For 11 crystals that contain tellurium I computed the mean nearest-neighbour distance, density and effective electron mass with PBE+D3(BJ) in VASP. The table gives the results.

| crystal | structure | mean nearest-neighbour distance (Å) | density (g/cm³) | electron mass (mₑ) |
|---|---|---|---|---|
| Sb2TeS2 | R3m | 2.819 | 5.58 | 0.298 |
| InBi2SbTeSe5 | Cm | 2.815 | 6.92 | 0.253 |
| Bi4TeSeS4 | Cm | 2.814 | 7.09 | 0.190 |
| Mg3Te2Se | P3m1 | 2.665 | 3.70 | 0.199 |
| MoTeSe | P-3m1 | 2.597 | 7.65 | 0.544 |
| WMoTe2Se2 | Imm2 | 2.593 | 8.69 | 0.492 |
| Mo2TeSe2S | P3m1 | 2.522 | 7.01 | 0.587 |
| WMoTe2S2 | P3m1 | 2.519 | 8.15 | 0.499 |
| Al6In2Te2Se3S3 | P3m1 | 2.515 | 3.93 | 0.934 |
| Mo4Te3S5 | Cm | 2.474 | 6.45 | 0.603 |
| CuTe2Cl | P2_1/c | 2.436 | 5.64 | 0.589 |

Of all entries, Al6In2Te2Se3S3 shows the largest effective electron mass, at 0.934 mₑ, while the smallest effective electron mass belongs to Bi4TeSeS4, at 0.190 mₑ. Crystals with a larger mean nearest-neighbour distance mostly have a smaller effective electron mass.

Sb2TeS2 and Bi4TeSeS4 go against this. Sb2TeS2 has the larger mean nearest-neighbour distance of the two (2.819 Å against 2.814 Å), but its effective electron mass of 0.298 mₑ is larger than the 0.190 mₑ of Bi4TeSeS4. Mo2TeSe2S and Al6In2Te2Se3S3 are almost equal in mean nearest-neighbour distance, at 2.522 Å and 2.515 Å. Their effective electron masses, 0.587 mₑ and 0.934 mₑ, are clearly apart. Whether every crystal here can be made is not something these calculations show. Some of them exist only on paper.